# Calculated Poisson's ratio, estimated Vickers hardness and longitudinal speed of sound of crystals that contain germanium

We look at 6 crystals that contain germanium in this table. The columns hold the Poisson's ratio, estimated Vickers hardness and longitudinal speed of sound. Every value was calculated with SevenNet using SevenNet-0.

```
crystal     structure  Poisson's ratio  estimated Vickers hardness (GPa)  longitudinal speed of sound (km/s)
Si7Ge4Sn           Cm             0.30                              4.74                                5.46
Si3Ge2SnN8         C2             0.30                             13.88                                8.22
Si5GeSn2        P-42m             0.32                              4.03                                5.07
Si3Ge3N8         R-3m             0.26                             23.17                                9.48
Ge3Sn3N8         R-3m             0.29                             12.34                                6.43
Si2Ge2Sn           Cm             0.34                              3.07                                4.38
```

In this table, ranking by longitudinal speed of sound gives the same list as ranking by estimated Vickers hardness. No crystal is out of place. For Si3Ge3N8 the longitudinal speed of sound is 9.48 km/s. No crystal in the table goes above that. For Si2Ge2Sn it is 4.38 km/s, and none goes below.